### Band gap and formation energy for a set of crystals of space group P2_1/c

We calculated the band gap and formation energy of 8 crystals of space group P2_1/c with r2SCAN, using VASP. The results are given in the table.

```
crystal  band gap (eV)  formation energy (eV/atom)
ZnNiS4           0.000                       −0.40
RuP4             0.989                       −0.52
RhP2             0.472                       −0.74
TaSeN            0.000                       −0.83
IrRuO4           0.000                       −1.02
NaTeHO4          3.020                       −1.22
TaIrO4           0.573                       −1.96
AlWO4            0.000                       −2.59
```

Across the table, the band gap does not predict the formation energy in any clear way.